The table below lists the volume per atom and density of 8 crystals that contain aluminium. I calculated all values with revPBE in SIESTA 5.4.2.

```json
[
  {"crystal": "ZnAl2O4", "structure": "spinel", "volume per atom (Å³)": 9.9, "density (g/cm³)": 4.38},
  {"crystal": "Li2ScAlO4", "structure": "P-3m1", "volume per atom (Å³)": 11.7, "density (g/cm³)": 2.66},
  {"crystal": "LuAlO3", "structure": "P6_3/mmc", "volume per atom (Å³)": 11.9, "density (g/cm³)": 7.00},
  {"crystal": "ScAlAg2O4", "structure": "P-3m1", "volume per atom (Å³)": 13.1, "density (g/cm³)": 5.57},
  {"crystal": "LiAl3", "structure": "P6_3/mmc", "volume per atom (Å³)": 16.5, "density (g/cm³)": 2.21},
  {"crystal": "Al2CdPd", "structure": "Heusler", "volume per atom (Å³)": 17.3, "density (g/cm³)": 6.55},
  {"crystal": "LuAlSn", "structure": "Imma", "volume per atom (Å³)": 23.2, "density (g/cm³)": 7.66},
  {"crystal": "Al3Ga2Sb2As3", "structure": "R3m", "volume per atom (Å³)": 27.1, "density (g/cm³)": 4.23}
]
```

- I find the largest volume per atom for Al3Ga2Sb2As3, 27.1 Å³, and the smallest for ZnAl2O4, 9.9 Å³.
- As far as this table goes, the volume per atom does not follow the density in any recognisable way.
- Throughout, density means mean atomic mass over volume per atom. For masses in u and volumes in Å³, a factor of 1.6605 yields g/cm³.
- If I take the 4 crystals that contain oxygen, their volumes per atom average 11.7 Å³. For the rest of the table the average is 21.0 Å³.